**Calculated minimum direct gaps of crystals that contain cadmium**

The values in the table come from SCAN calculations in VASP and give the minimum direct gaps of 12 crystals that contain cadmium. The crystal structures come from an earlier relaxation with r2SCAN. The formula fixes the mean atomic mass, so this column does not depend on the calculations.

```
crystal,structure,minimum direct gap (eV),mean atomic mass (u)
ZnCdHgTe3,Imm2,0.328,126.86
Zn2CdTe3,P3m1,1.109,104.33
ZnCdHgSe3,Imm2,0.371,102.55
Cd3Se2S,Cm,1.059,87.87
Ga2CdSe4,I-4,1.820,81.11
Cd4SeS3,C2/m,0.304,78.10
CdS,wurtzite,1.542,72.23
CdS,P6_3mc,1.483,72.23
Cd2Sn3O8,C2/m,1.721,54.53
ZnCdO2,I4_1/amd,1.641,52.45
Al2CdS4,I-4,3.412,42.09
V2CdO6,C2/m,2.836,34.48
```

The mean atomic mass and the minimum direct gap largely run against each other: a higher mean atomic mass usually comes with a smaller minimum direct gap. An exception is Zn2CdTe3: its mean atomic mass of 104.33 u is higher than that of Cd4SeS3 (78.10 u), while its minimum direct gap of 1.109 eV is larger than that of Cd4SeS3 (0.304 eV). For the crystals that contain zinc, 4 in number, the mean minimum direct gap is 0.862 eV, while the remaining crystals average 1.772 eV. The minimum direct gap ranges from 0.304 eV for Cd4SeS3 to 3.412 eV for Al2CdS4.